### Ionisation energy, electron affinity and band gap of films that contain lithium

Here we look at 19 films that contain lithium. Their ionisation energy, electron affinity and band gap were calculated with PBE in the unnamed plane-wave code and are given in the table.

| crystal | crystal structure | film | ionisation energy (eV) | electron affinity (eV) | band gap (eV) |
|---|---|---|---|---|---|
| Li2TaSbO6(11-20) | R-3 | 10.4 Å | 7.101 | 4.789 | 2.31 |
| Li5Zn7Cu2P7(110) | – | 14 Å, Cu at the surface | 4.680 | 4.111 | 0.57 |
| BaLi2GeS4(100) | I-42m | 16.7 Å | 6.115 | 4.021 | 2.09 |
| Li5Zn7Ag2P7(110) | – | 14 Å, Ag at the surface | 4.528 | 3.953 | 0.58 |
| LiInSe2(010) | Pna2_1 | 4.3 Å | 6.149 | 3.943 | 2.21 |
| LiTaO3(11-20) | R3c | 7.8 Å | 7.024 | 3.868 | 3.16 |
| SrLiSbS3(010) | P2_1/c | 12.4 Å | 4.842 | 3.786 | 1.06 |
| LiCuS(11-20) | P6_3/mmc | 5.8 Å | 5.304 | 3.356 | 1.95 |
| Li4CdP2(11-20) | R-3m | 6.6 Å | 4.203 | 3.273 | 0.93 |
| Li5Zn7In2P7(110) | – | 14 Å, In at the surface | 3.878 | 3.044 | 0.83 |
| LiZnP(110) | half-Heusler | 18.3 Å | 4.117 | 2.919 | 1.20 |
| Li4CuAgSb2(11-20) | R3m | 4.6 Å | 3.240 | 2.865 | 0.37 |
| Li2VO3(010) | Cc | 4.2 Å | 2.887 | 2.636 | 0.25 |
| Na3LiI4(10-10) | R-3m | 3.9 Å | 5.554 | 2.628 | 2.93 |
| Li2GeO3(100) | Cmc2_1 | 14.5 Å | 6.242 | 2.611 | 3.63 |
| LiLaTiO4(100) | P4/nmm | 3.8 Å | 5.902 | 2.408 | 3.49 |
| LiBr(001) | rock salt | 16.5 Å | 6.632 | 1.768 | 4.86 |
| Li2ClF(11-20) | P3m1 | 10.7 Å | 7.307 | 1.755 | 5.55 |
| Li2Se(111) | antifluorite | 17.4 Å | 4.592 | 1.419 | 3.17 |

On the whole, the band gap goes up with the ionisation energy: where the ionisation energy is higher, the band gap tends to be larger too. Not every pair fits. BaLi2GeS4(100) has an ionisation energy of 6.115 eV and Li2Se(111) one of 4.592 eV, so the ionisation energy of BaLi2GeS4(100) is higher, but the band gap of BaLi2GeS4(100) is smaller: 2.09 eV, compared with 3.17 eV for Li2Se(111). Li2TaSbO6(11-20) and LiLaTiO4(100) are another exception: Li2TaSbO6(11-20) has the higher ionisation energy (7.101 eV against 5.902 eV), yet its band gap is smaller, at 2.31 eV compared with 3.49 eV. Of the crystals in the table, Li2ClF(11-20) has the highest ionisation energy, at 7.307 eV, and Li2VO3(010) has the lowest ionisation energy, at 2.887 eV. Li5Zn7Cu2P7(110) and Li2Se(111) have nearly the same ionisation energy (4.680 eV and 4.592 eV) but clearly different band gaps: 0.57 eV and 3.17 eV.